Log entry: outward shift of the neighbours, density of states near the Fermi level and defect formation energy of point defects in crystals that contain selenium

This entry collects 7 point defects in crystals that contain selenium. For each one I list the outward shift of the neighbours, density of states near the Fermi level and defect formation energy, calculated in CP2K at the optB88-vdW level.

```
crystal,crystal structure,defect,mean outward shift of neighbours (Å),DOS within 0.4 eV of the Fermi level (states/eV per atom),defect formation energy (eV)
HfTaSe4,P-3m1,"Ta vacancy, cell of 23 atoms",-0.03,0.34,2.922
TaWSe3S,P3m1,"Ta vacancy, cell of 23 atoms",0.02,0.24,3.479
NbWTeSe3,P3m1,"W vacancy, cell of 23 atoms",0.02,0.64,2.635
Zr2HfTaSe8,P2/m,"Zr vacancy (site 1 of 2), cell of 23 atoms",-0.02,0.58,6.745
NbW2MoSe8,P-6m2,"Nb-on-W antisite, cell of 36 atoms",0.04,0.35,-0.982
TaMoSe2S2,P-6m2,"Mo vacancy, cell of 23 atoms",-0.01,0.69,4.712
Pt3Se4S2,P3m1,"S vacancy (site 1 of 2), cell of 35 atoms",0.08,0.26,2.149
```

The defect formation energy runs from -0.982 eV for the Nb-on-W antisite in NbW2MoSe8 up to 6.745 eV for the Zr vacancy in Zr2HfTaSe8. Crystals with a larger outward shift of the neighbours mostly have a lower defect formation energy, though not in every case. Compare the Mo vacancy in TaMoSe2S2 and the Ta vacancy in HfTaSe4. The outward shift of the neighbours of the Mo vacancy in TaMoSe2S2 is larger (-0.01 Å against -0.03 Å), and still its defect formation energy is higher (4.712 eV against 2.922 eV). Defect energies are for neutral defects, with atoms exchanged with the pure elements.